This entry lists 7 crystals that contain selenium together with their minimum optical phonon frequency, Young's modulus and elastic constant C13, which I obtained from PET-OMat-S+D3(BJ) calculations in UPET. Unlike the other columns, the mean atomic mass needs no calculation, since the formula fixes it.

```
crystal,min. optical phonon at Γ (cm⁻¹),Young's modulus (GPa),C13 (GPa),mean atomic mass (u)
Ga8TeSe7 (P3m1),12.24,44.7,10.51,77
In8TeSe6S (R3m),38.81,37.2,12.44,97
Ga2Tl2Se3S (P3m1),16.81,38.2,12.87,102
HgPbSe2 (P3m1),13.90,18.9,17.39,141
Cd4Te2SeS (R3m),21.24,36.5,31.70,102
Zn2CdTe2Se (I-4m2),41.73,56.7,40.43,96
In4SeC2S (I-4),62.44,92.4,61.23,74
```

Crystals with a higher minimum optical phonon frequency mostly have a higher elastic constant C13 as well, though not without exceptions. In8TeSe6S does not fit this: its minimum optical phonon frequency is higher than that of HgPbSe2 (38.81 cm⁻¹ against 13.90 cm⁻¹), yet its elastic constant C13 is lower (12.44 GPa against 17.39 GPa). Of all entries, In4SeC2S comes out with the highest elastic constant C13 (61.23 GPa), while Ga8TeSe7 has the lowest (10.51 GPa).